### Density of states near the Fermi level, density and volume per atom of crystals that contain tungsten

What follows is a table of density of states near the Fermi level, density and volume per atom for 9 crystals that contain tungsten, computed with rVV10 in Quantum ESPRESSO. Mean atomic mass in the table comes from the formula, not from the calculations.

```
crystal	structure	DOS within 0.2 eV of the Fermi level (states/eV per atom)	density (g/cm³)	mean atomic mass (u)	volume per atom (Å³)
WN	wurtzite	0.73	13.6	98.9	12.12
WS2	P6_3mc	0.40	7.4	82.7	18.50
Ti2TaW3	P3m1	1.11	13.7	138.0	16.75
TiWN	P3m1	0.46	10.9	81.9	12.46
W7Mo	Im-3m	0.47	17.6	172.9	16.32
NbW7	Im-3m	0.44	17.3	172.5	16.56
TiWC	P3m1	0.31	10.6	81.2	12.78
WMoS6	Amm2	0.33	4.3	59.0	22.85
VWN2	P-6m2	0.53	11.2	65.7	9.77
```

In general, a higher density comes with a higher mean atomic mass in this table. Compare VWN2 with WS2: VWN2 has the higher density, 11.2 g/cm³ against 7.4 g/cm³, while its mean atomic mass of 65.7 u is lower than the 82.7 u of WS2.

Although its atoms are heavier, WS2 is less dense than VWN2, because they take up more room: 18.50 Å³ per atom against 9.77 Å³. Density is mean atomic mass over volume per atom, so the extra space outweighs the extra mass. W7Mo has the highest density here (17.6 g/cm³), and WMoS6 the lowest (4.3 g/cm³).